Listed are 6 films with (100) faces that contain nitrogen together with their ionisation energy, band gap and electron affinity. The values were calculated in GPAW with PBE0@PBE. The calculations start from structures that had already been relaxed at the r2SCAN level.

| crystal | crystal structure | film | ionisation energy (eV) | band gap (eV) | electron affinity (eV) |
|---|---|---|---|---|---|
| Al2GaInN4(100) | I-4 | 11.3 Å | 5.95 | 2.09 | 3.856 |
| Li2CN2(100) | I4/mmm | 3.7 Å | 6.08 | 5.18 | 0.896 |
| AlGaInN3(100) | P2_1 | 9.8 Å | 6.61 | 3.18 | 3.430 |
| CsCSN(100) | Pnma | 11.9 Å | 6.65 | 5.87 | 0.777 |
| P3N5(100) | Imm2 | 5.2 Å | 7.97 | 3.87 | 4.105 |
| HfNbNO3(100) | P2_1 | 5.0 Å | 8.21 | 4.53 | 3.679 |

At the upper end of the band gap values stands CsCSN(100), with 5.87 eV. At the lower end stands Al2GaInN4(100), with 2.09 eV. A tendency can be seen for the electron affinity to be smaller in those crystals whose band gap is larger. The tendency does not hold for P3N5(100) and Al2GaInN4(100). With a band gap of 3.87 eV, P3N5(100) exceeds Al2GaInN4(100) (2.09 eV) in this respect, but its electron affinity of 4.105 eV is larger than that of Al2GaInN4(100), which is 3.856 eV.